Effective hole mass and mean nearest-neighbour distance of crystals that contain hafnium

For 15 crystals that contain hafnium, the effective hole mass and mean nearest-neighbour distance below were calculated with vdW-DF-C09 in SIESTA 5.4.2. Unlike the other columns, the mean atomic mass follows directly from the formula.

| crystal | structure | mean atomic mass (u) | hole mass (mₑ) | mean nearest-neighbour distance (Å) |
|---|---|---|---|---|
| Hf2SiGeO8 | C2/m | 49 | 1.71 | 1.8804 |
| Mg2HfTiO6 | P4/mmm | 37 | 1.61 | 2.0756 |
| SrHfSnPbO6 | P4/mmm | 69 | 1.47 | 2.2181 |
| HfI2F2 | Cmmm | 94 | 0.72 | 2.3272 |
| ZrHf2S6 | C2/m | 71 | 0.58 | 2.5379 |
| HfPtS4 | P2/m | 84 | 0.52 | 2.4525 |
| HfTiPb2O6 | P4mm | 74 | 0.50 | 2.0949 |
| ZrHf2Se2S4 | C2/m | 82 | 0.49 | 2.5624 |
| HfPtSi | half-Heusler | 134 | 0.45 | 2.6237 |
| HfTiPb2O6 | Fm-3m | 74 | 0.45 | 2.1490 |
| ZrHf2TeSeS4 | Cm | 87 | 0.42 | 2.5808 |
| ZrHfS4 | P-4m2 | 66 | 0.35 | 2.5308 |
| ZrHf2Se3S3 | Cm | 87 | 0.34 | 2.5782 |
| ZrHf2Se5S | P3m1 | 97 | 0.30 | 2.6501 |
| ZrHfSe4 | P-4m2 | 98 | 0.27 | 2.6641 |

The effective hole mass tends to be smaller where the mean nearest-neighbour distance is larger. One exception: ZrHf2S6 has a larger mean nearest-neighbour distance than HfTiPb2O6 (Fm-3m) (2.5379 Å against 2.1490 Å), while its effective hole mass is larger (0.58 mₑ against 0.45 mₑ). HfI2F2 and HfTiPb2O6 (P4mm) also deviate. The mean nearest-neighbour distance of HfI2F2 is larger (2.3272 Å against 2.0949 Å), but its effective hole mass, 0.72 mₑ, is larger than the 0.50 mₑ of HfTiPb2O6 (P4mm). Hf2SiGeO8 has the largest effective hole mass in the table (1.71 mₑ), and ZrHfSe4 has the smallest (0.27 mₑ).